The density of states near the Fermi level and formation energy of crystals of space group C222

Calculations with r2SCAN in GPAW 26.7.0 gave the density of states near the Fermi level and formation energy of 6 crystals of space group C222. The table below shows the results. Unlike the other values, the mean atomic mass follows directly from the formula.

| crystal | DOS within 0.2 eV of the Fermi level (states/eV per atom) | formation energy (eV/atom) | mean atomic mass (u) |
|---|---|---|---|
| ZrTa2Si6 | 0.211 | -0.4727 | 69 |
| AgAuSn8 | 0.427 | 0.0928 | 125 |
| Si5Pb3 | 0.430 | 0.4106 | 95 |
| Ge5Pb3 | 0.454 | 0.2928 | 123 |
| Sn5Pb3 | 0.479 | 0.1095 | 152 |
| AuPdBi8 | 0.553 | 0.0269 | 198 |

The density of states near the Fermi level ranges from 0.211 states/eV per atom for ZrTa2Si6 to 0.553 states/eV per atom for AuPdBi8. Most crystals with a higher mean atomic mass also show a higher density of states near the Fermi level. AgAuSn8 goes against this tendency when set beside Si5Pb3. Its mean atomic mass is higher (125 u against 95 u). Its density of states near the Fermi level is lower (0.427 states/eV per atom against 0.430 states/eV per atom). Down the group, the density of states near the Fermi level rises at each step: Si5Pb3 0.430 states/eV per atom, Ge5Pb3 0.454 states/eV per atom, Sn5Pb3 0.479 states/eV per atom.